Crystals of three elements: minimum direct gap, shear modulus and Debye temperature

HSE06 calculations in the unnamed plane-wave code gave the minimum direct gap, shear modulus and Debye temperature listed here for 15 crystals of three elements.

\begin{tabular}{lrrrr}
\hline
crystal & structure & minimum direct gap (eV) & shear modulus (GPa) & elastic Debye temperature (K) \\
\hline
MgWN2 & P6\_3/mmc & 2.444 & 220 & 717.35 \\
Al5InP6 & C222 & 2.329 & 48 & 491.64 \\
MgZnS2 & P3m1 & 3.622 & 26 & 351.53 \\
ScAl3N4 & P-43m & 4.891 & 89 & 764.93 \\
MgHfF6 & R-3 & 9.707 & 39 & 402.66 \\
BaSrO2 & P-3m1 & 4.196 & 37 & 318.93 \\
MgAs2O6 & C2/m & 4.855 & 38 & 436.86 \\
CuScO2 & R-3m & 3.684 & 50 & 475.19 \\
AlGaSe5 & I-4 & 2.479 & 22 & 241.83 \\
AlAgS2 & P3m1 & 2.936 & 34 & 348.78 \\
ScAuO2 & R-3m & 2.952 & 48 & 337.91 \\
SrNiF6 & R-3m & 4.104 & 21 & 319.36 \\
ZrZnN2 & P3m1 & 3.958 & 92 & 552.51 \\
CuBiO2 & R-3m & 2.993 & 24 & 238.05 \\
MgSb2O6 & C2/m & 3.313 & 50 & 435.93 \\
\hline
\end{tabular}

ScAl3N4 has the highest Debye temperature in the table, 764.93 K, and CuBiO2 the lowest, 238.05 K. The Debye temperature mostly rises with the shear modulus: a higher shear modulus tends to come with a higher Debye temperature. ScAuO2 goes against this: its shear modulus is higher than that of MgAs2O6 (48 GPa against 38 GPa), yet its Debye temperature is lower (337.91 K against 436.86 K). BaSrO2 and MgZnS2 form one more exception, as BaSrO2 has the higher shear modulus of the two (37 GPa and 26 GPa) but a lower Debye temperature (318.93 K and 351.53 K). Averaged over the 3 crystals that contain nitrogen, the Debye temperature is 678.26 K, against 366.56 K for the remainder.